**Survey of mean nearest-neighbour distance and minimum direct gap in films that contain zinc**

For this screening we calculated the mean nearest-neighbour distance and minimum direct gap of 11 films that contain zinc using PBE as implemented in the unnamed code, and the results are collected in the table.

```
crystal            crystal structure                     film  mean nearest-neighbour distance (Å)  minimum direct gap (eV)
ZnCdSe2(11-20)                   R3m                    8.4 Å                                 2.49                     1.54
ZnCd2Se2S(100)                 I-4m2                    8.4 Å                                 2.48                     1.49
ZnSe(110)                zinc blende                   18.3 Å                                 2.45                     1.49
ZnGeP2(110)                    I-42d                    7.8 Å                                 2.32                     1.09
ZnBe3Te2S2(11-20)                R3m                    5.8 Å                                 2.21                     1.57
ZnS(10-10)                    P6_3mc                    4.4 Å                                 2.20                     0.75
Mg3ZnO4(11-20)                  R-3m                    6.0 Å                                 2.01                     1.44
ZnSnO3(001)                     C2/m                   22.9 Å                                 1.99                     1.62
MgZn3Cd2O6(10-10)                  –  10 Å, Cd at the surface                                 1.99                     1.12
ZnAlInO4(11-20)                  R3m                    6.6 Å                                 1.92                     1.80
ZnSiN2(11-20)                   P3m1                   10.7 Å                                 1.77                     0.95
```

In this table, the mean nearest-neighbour distance and the minimum direct gap show no clear relation to each other.